The band gaps shown below were not measured but calculated, with EV93 in VASP, for 6 crystals that contain cadmium. It is important to know that the atomic positions and cell shapes came from an earlier relaxation with HSE06. We should keep in mind that the mean atomic mass is fixed by the formula and is therefore not a calculated result.

```
crystal	structure	mean atomic mass (u)	band gap (eV)
Zn4CdTeSe4	Imm2	82	1.258
CdSe	wurtzite	96	1.281
In2CdSiO6	R-3	47	1.695
Lu2CdSiO6	R-3	59	3.610
Y2CdSiO6	R-3	41	4.042
La2CdSiO6	R-3	51	4.064
```

The band gap and the mean atomic mass generally move in opposite directions here: where the band gap is larger, the mean atomic mass is usually lower. The comparison of CdSe with Zn4CdTeSe4 goes against the trend. Although CdSe has the larger band gap of the two, 1.281 eV rather than 1.258 eV, its mean atomic mass is higher: 96 u against 82 u.